The table below lists the effective electron mass and minimum direct gap I have calculated so far for 11 crystals of four elements, using r2SCAN in VASP. Before these calculations, the structures had been relaxed with LDA. I list the mean atomic mass for reference. It comes from the chemical formula, not from the calculations. Whether all of these crystals can actually be made is not shown by calculations like these, and some of them exist only on paper.

```
crystal      structure  mean atomic mass (u)  electron mass (mₑ)  minimum direct gap (eV)
TaMnAlCo         F-43m                    80                1.03                    0.547
Cs2Nb2I3Br3       Amm2                   107                1.44                    1.073
GaInCu2O4         P2/m                    47                0.50                    1.109
Al6Sb2As3P        Pmm2                    55                0.38                    1.125
GaAuC2O6           R-3                    39                0.82                    1.808
Na2TeH2O            Pm                    32                0.31                    2.015
HfGeSn2O8         Cmm2                    51                0.31                    2.763
La2HfPbO6       P2_1/c                    76                0.83                    3.159
LuAl2BiO6       P4/mmm                    53                0.36                    3.407
BaZr2PbO6         Pmm2                    62                0.68                    4.235
CaMgSi2O6         C2/c                    22                0.45                    6.133
```

The 8 crystals that contain oxygen have a mean effective electron mass of 0.53 mₑ, while the others average 0.95 mₑ. On the whole, a larger effective electron mass is mostly found in the crystals whose mean atomic mass is higher. The trend fails for Al6Sb2As3P and GaAuC2O6. Al6Sb2As3P leads in mean atomic mass, 55 u to 39 u, and yet its effective electron mass of 0.38 mₑ is smaller than the 0.82 mₑ of GaAuC2O6.